We used VASP 6.6.1 with PBEsol to calculate the surface energy, mean nearest-neighbour distance and band gap of 12 films that contain selenium. The table shows what came out.

| crystal | crystal structure | film | surface energy (J/m²) | mean nearest-neighbour distance (Å) | band gap (eV) |
|---|---|---|---|---|---|
| Zn3SeS2(11-20) | P3m1 | 3.9 Å | 0.376 | 2.2644 | 2.71 |
| Zn4CdSe4S(100) | Imm2 | 4.0 Å | 0.338 | 2.3450 | 2.35 |
| PdTeSe(11-20) | P3m1 | 5.9 Å | 0.731 | 2.5146 | 0.00 |
| ZnCd2SeS2(100) | Imm2 | 8.1 Å | 0.404 | 2.3745 | 1.75 |
| Ta2SeC(010) | Imm2 | 8.1 Å | 2.311 | 2.2766 | 0.00 |
| AlAgSe2(110) | I-42d | 10.4 Å | 0.383 | 2.4184 | 1.66 |
| CdSeO4(100) | Pmn2_1 | 6.6 Å | 0.348 | 1.7557 | 2.35 |
| Ge2TeSe(11-20) | R3m | 10.1 Å | 0.386 | 2.6119 | 0.55 |
| PdPtSe4(010) | P2_1/c | 8.7 Å | 0.405 | 2.4211 | 0.00 |
| SnSe(110) | rock salt | 19.2 Å | 0.427 | 2.8650 | 0.00 |
| ZrHfSe4(100) | I-4m2 | 5.3 Å | 0.280 | 2.5239 | 0.78 |
| Ta4GaSe8(001) | F-43m | 10.3 Å | 0.425 | 2.4806 | 0.00 |

Of all the crystals in the table, Ta2SeC(010) has the highest surface energy (2.311 J/m²) and ZrHfSe4(100) the lowest (0.280 J/m²). Most of the time, the crystals whose band gap is larger are the ones whose surface energy is lower. One case that goes against this is Zn3SeS2(11-20) compared with ZrHfSe4(100). With a band gap of 2.71 eV against 0.78 eV, Zn3SeS2(11-20) has the larger band gap, but its surface energy of 0.376 J/m² is higher than the 0.280 J/m² of ZrHfSe4(100).